# Films that contain oxygen compared by minimum direct gap, electron affinity and ionisation energy

Values: minimum direct gap, electron affinity and ionisation energy of 8 films that contain oxygen, obtained from HSE06@PBE calculations run in GPAW. Each structure was first relaxed with PBE.

```
crystal       crystal structure    film  minimum direct gap (eV)  electron affinity (eV)  ionisation energy (eV)
ZnO(110)            zinc blende   9.8 Å                     2.70                   4.806                    7.50
ZrO2(100)              P4_2/nmc   7.2 Å                     5.44                   1.812                    7.21
SnSiO4(110)            I4_1/amd  11.6 Å                     3.39                   5.862                    9.26
Na2HgO2(110)             I4/mmm   7.4 Å                     3.44                   2.738                    6.15
HfO2(100)              P4_2/nmc  12.6 Å                     5.27                   1.474                    6.71
AgIO4(110)                I-42m  11.1 Å                     2.49                   5.934                    8.11
TeO2(001)            P2_12_12_1  17.6 Å                     4.19                   3.628                    7.82
InHO2(100)               Pmn2_1   6.7 Å                     3.18                   4.924                    8.05
```

ZrO2(100) has the largest minimum direct gap in the table, 5.44 eV, and AgIO4(110) the smallest, 2.49 eV. Crystals with a larger minimum direct gap mostly have a smaller electron affinity. Compare SnSiO4(110) and ZnO(110): the minimum direct gap is 3.39 eV against 2.70 eV, so larger for SnSiO4(110), but the electron affinity of SnSiO4(110), 5.862 eV, is larger than the 4.806 eV of ZnO(110). With minimum direct gap 3.39 eV for SnSiO4(110) and 3.44 eV for Na2HgO2(110), the two are close, yet their electron affinities differ clearly: 5.862 eV against 2.738 eV.